Minimum direct gaps of crystals that contain scandium

Here are 14 crystals that contain scandium with their minimum direct gaps. The values were calculated with TASK, using GPAW 26.7.0. The crystal structures themselves had been relaxed beforehand with a different method, r2SCAN. The mean atomic mass is fixed by the formula, so it is not something the calculations produced.

| crystal | structure | mean atomic mass (u) | minimum direct gap (eV) |
|---|---|---|---|
| LaScAl2O6 | P-3m1 | 33 | 5.08 |
| Sc2AlIn3N6 | C2/m | 45 | 3.46 |
| Sc2BN3 | P6_3mc | 24 | 3.16 |
| ScAgSe2 | I-42d | 78 | 2.73 |
| Sc2S3 | C2/m | 37 | 2.17 |
| ScN | P6_3/mmc | 29 | 2.06 |
| YScAlN3 | Imm2 | 34 | 2.00 |
| Sc2TeS2 | Immm | 56 | 1.94 |
| ScTlSe2 | R-3m | 102 | 1.87 |
| Sc3C2I | P-3m1 | 48 | 1.29 |
| Sc2GeTe2Se2 | I-4m2 | 82 | 1.28 |
| Sc3C2Br | P-3m1 | 40 | 1.21 |
| Sc3C2Cl | P-3m1 | 32 | 1.14 |
| Sc3C2F | P-3m1 | 30 | 1.09 |

If you sort the crystals by mean atomic mass, the minimum direct gap jumps around without any clear trend. The minimum direct gap is largest for LaScAl2O6 (5.08 eV) and smallest for Sc3C2F (1.09 eV). Calculations of this sort don't establish that each crystal can be made, and some of them exist only on paper.